Calculated maximum shift of a host atom, outward shift of the neighbours and density of states near the Fermi level across platinum vacancies

The table below collects the calculated maximum shift of a host atom, outward shift of the neighbours and density of states near the Fermi level of 10 platinum vacancies, obtained with PBEsol in GPAW 26.7.0.

```
crystal	crystal structure	defect	max. shift of a host atom (Å)	mean outward shift of neighbours (Å)	DOS within 0.4 eV of the Fermi level (states/eV per atom)
Al2Pt	antifluorite	Pt vacancy, cell of 23 atoms	0.02	0.022	0.395
CuPt	R-3m	Pt vacancy, cell of 31 atoms	0.06	-0.049	0.548
SrPt2	cubic Laves	Pt vacancy, cell of 23 atoms	0.08	0.035	0.545
YPt3	Cu3Au type	Pt vacancy, cell of 31 atoms	0.10	-0.028	0.568
SrPtGe3	I4mm	Pt vacancy, cell of 24 atoms	0.14	-0.110	0.337
PtBi2	I4/mmm	Pt vacancy, cell of 26 atoms	0.19	0.028	0.413
PtGe2	Pnnm	Pt vacancy, cell of 23 atoms	0.20	-0.140	0.390
Pt2Ge	P-62m	Pt vacancy (10-fold site), cell of 26 atoms	0.25	-0.119	0.246
GaInPt	half-Heusler	Pt vacancy, cell of 23 atoms	0.29	-0.093	0.441
ScTaGa2Pt2	Pmc2_1	Pt vacancy (4-fold site), cell of 23 atoms	0.98	-0.574	0.578
```

Of the crystals listed, the Pt vacancy in ScTaGa2Pt2 has the largest maximum shift of a host atom, 0.98 Å, and the Pt vacancy in Al2Pt the smallest, 0.02 Å. Where the maximum shift of a host atom is larger, the outward shift of the neighbours is usually smaller. One exception is the Pt vacancy in PtBi2: its maximum shift of a host atom is larger than that of the Pt vacancy in CuPt (0.19 Å against 0.06 Å), yet its outward shift of the neighbours, 0.028 Å, is larger than that of the Pt vacancy in CuPt, -0.049 Å. Another counterexample involves the Pt vacancy in SrPt2 and the Pt vacancy in Al2Pt. The maximum shift of a host atom of the Pt vacancy in SrPt2 is larger, at 0.08 Å against 0.02 Å for the Pt vacancy in Al2Pt, whereas its outward shift of the neighbours, 0.035 Å, is larger than that of the Pt vacancy in Al2Pt, 0.022 Å.